## Calculated lattice parameter a, density and formation energy for crystals of space group P4_2/mcm

The table below lists the lattice parameter a, density and formation energy of 8 crystals of space group P4_2/mcm, all calculated with r2SCAN in VASP 6.6.1.

| crystal | a (Å) | density (g/cm³) | formation energy (eV/atom) |
|---|---|---|---|
| Sc2O3 | 5.017 | 3.47 | -3.427 |
| Sb2O3 | 5.225 | 6.61 | -1.095 |
| LaAl2BiO6 | 5.322 | 7.66 | -2.982 |
| Y2O3 | 5.346 | 4.70 | -3.578 |
| Bi2O3 | 5.463 | 9.18 | -1.149 |
| K2TiAg2Te4 | 6.389 | 4.72 | -0.826 |
| Cs2TiAg2Te4 | 6.553 | 5.26 | -0.890 |
| FeGePb | 6.606 | 9.77 | 0.321 |

FeGePb has the highest formation energy here, 0.321 eV/atom, while Y2O3 has the lowest formation energy, -3.578 eV/atom. On the whole, the lattice parameter a goes up with the formation energy: where the formation energy is higher, the lattice parameter a tends to be larger too. Not every pair fits. Sb2O3 has a formation energy of -1.095 eV/atom and Y2O3 one of -3.578 eV/atom, so the formation energy of Sb2O3 is higher, but the lattice parameter a of Sb2O3 is smaller: 5.225 Å, compared with 5.346 Å for Y2O3. Among the crystals that contain oxygen, 5 in all, the mean formation energy is -2.446 eV/atom, while the remaining crystals average -0.465 eV/atom.